Calculated maximum gap near the Fermi level, maximum shift of a host atom and defect formation energy for point defects in crystals that contain tin

The table lists the maximum gap near the Fermi level, maximum shift of a host atom and defect formation energy of 11 point defects in crystals that contain tin, calculated with PBEsol in SIESTA 5.4.2.

| crystal | crystal structure | defect | max. gap near the Fermi level (eV) | max. shift of a host atom (Å) | defect formation energy (eV) |
|---|---|---|---|---|---|
| SnO2 | P4_2/mnm | F interstitial, cell of 25 atoms | 0.335 | 0.4 | 0.361 |
| Ca3SnO | Pm-3m | Sn vacancy, cell of 34 atoms | 0.413 | 0.0 | 4.662 |
| ZrSn2S6 | – | S vacancy (next to 2 Sn and 1 Zr), sheet, cell of 26 atoms | 0.544 | 0.5 | 1.673 |
| SnS2 | – | S vacancy, sheet, cell of 35 atoms | 0.595 | 0.6 | 1.182 |
| Ba3ZrSnO7 | I4mm | O vacancy (next to 1 Sn and 1 Zr), cell of 23 atoms | 0.692 | 0.2 | 4.684 |
| SiSn3O8 | R-3 | H interstitial, cell of 25 atoms | 0.758 | 0.2 | 0.181 |
| KSnP | P6_3mc | K vacancy, cell of 23 atoms | 0.817 | 0.1 | 1.925 |
| SnSeS | – | Se-on-Sn antisite, sheet, cell of 36 atoms | 1.053 | 0.1 | 1.804 |
| Hf2SnS6 | – | Hf vacancy, sheet, cell of 26 atoms | 1.140 | 1.2 | 7.222 |
| SnSiO4 | Cmmm | Sn-on-Si antisite, +0.8% biaxial strain in the (001) plane, cell of 24 atoms | 1.681 | 0.2 | 3.567 |
| Hf2SiSnO8 | I-4m2 | Sn-on-Hf antisite (8-fold site), cell of 24 atoms | 2.372 | 0.1 | 6.923 |

No clear trend connects defect formation energy with maximum shift of a host atom in this table. Crystals that contain sulfur (4 in the table) average 0.6 Å in maximum shift of a host atom, the rest 0.2 Å. The energies given are for neutral defects whose atoms are exchanged with the pure elements.